## Computed minimum direct gap, effective hole mass and effective electron mass across crystals that contain sulfur

Listed below are the minimum direct gap, effective hole mass and effective electron mass of 11 crystals that contain sulfur. The numbers come from calculations with r2SCAN+D3(BJ) as the method and GPAW 26.7.0 as the code. All calculations start from structures that were relaxed earlier with PBEsol. Unlike the other columns, the mean atomic mass needs no calculation. It is fixed by the chemical formula.

| crystal | minimum direct gap (eV) | mean atomic mass (u) | hole mass (mₑ) | electron mass (mₑ) |
|---|---|---|---|---|
| BaS2 (I4/mmm) | 1.563 | 67.2 | 0.984 | 0.481 |
| Li2ZnSnS4 (I-42m) | 2.288 | 40.8 | 0.626 | 0.290 |
| KAg2PS4 (I-42m) | 1.994 | 51.8 | 0.574 | 0.259 |
| MgCd3S4 (P-4m2) | 2.034 | 61.2 | 0.459 | 0.198 |
| CdPbSeS (R3m) | 1.278 | 107.7 | 0.446 | 0.220 |
| CdS (wurtzite) | 1.649 | 72.2 | 0.403 | 0.158 |
| ZnCd3S4 (P-4m2) | 1.728 | 66.4 | 0.364 | 0.166 |
| ZnCdSeS (P3m1) | 1.162 | 72.2 | 0.362 | 0.145 |
| ZnHgS2 (P3m1) | 0.931 | 82.5 | 0.316 | 0.117 |
| Cd3HgS4 (P-4m2) | 1.084 | 83.3 | 0.291 | 0.122 |
| CdHgSeS (P3m1) | 0.323 | 106.0 | 0.126 | 0.045 |

Of all crystals in the table, BaS2 has the largest effective hole mass, at 0.984 mₑ, and CdHgSeS the smallest, at 0.126 mₑ. As a rule, where the effective electron mass is larger, the effective hole mass is larger too.

CdPbSeS and MgCd3S4 go against this tendency: CdPbSeS has the larger effective electron mass (0.220 mₑ against 0.198 mₑ), yet its effective hole mass is smaller, 0.446 mₑ against 0.459 mₑ. If only the 3 crystals that contain mercury are taken, the mean effective hole mass is 0.244 mₑ. For the crystals that remain it is 0.527 mₑ.